**Computed Poisson's ratio and Debye temperature for crystals that contain nitrogen**

Calculations with vdW-DF-C09 in SIESTA 5.4.2 have now been completed for 10 crystals that contain nitrogen, and the table presents the resulting Poisson's ratio and Debye temperature. The mean atomic mass listed in the table is not a result of the calculations but follows directly from the chemical formula.

```
crystal       structure  Poisson's ratio  elastic Debye temperature (K)  mean atomic mass (u)
In2PN             P-4m2             0.33                         296.24                 68.66
HfNF       half-Heusler             0.38                         337.53                 70.50
Ca4ZnCdN4          Cmmm             0.26                         457.76                 39.41
InAlN2            P-4m2             0.31                         507.11                 42.45
ZrNF       half-Heusler             0.35                         512.35                 41.41
Ni2CN            P4/mmm             0.38                         543.19                 35.85
Al2PN               R3m             0.29                         605.50                 24.74
LiZnN      half-Heusler             0.21                         750.63                 28.78
MgGeN2             R-3m             0.17                         829.74                 31.24
Ti3NbN4           Pm-3m             0.23                         876.26                 36.57
```

The table shows a tendency for the Debye temperature to decrease as the Poisson's ratio increases, though not without exceptions. The comparison of Ni2CN with Ca4ZnCdN4 runs against this tendency. Although the Poisson's ratio of Ni2CN is higher, at 0.38 compared with 0.26, its Debye temperature of 543.19 K is higher than the 457.76 K of Ca4ZnCdN4.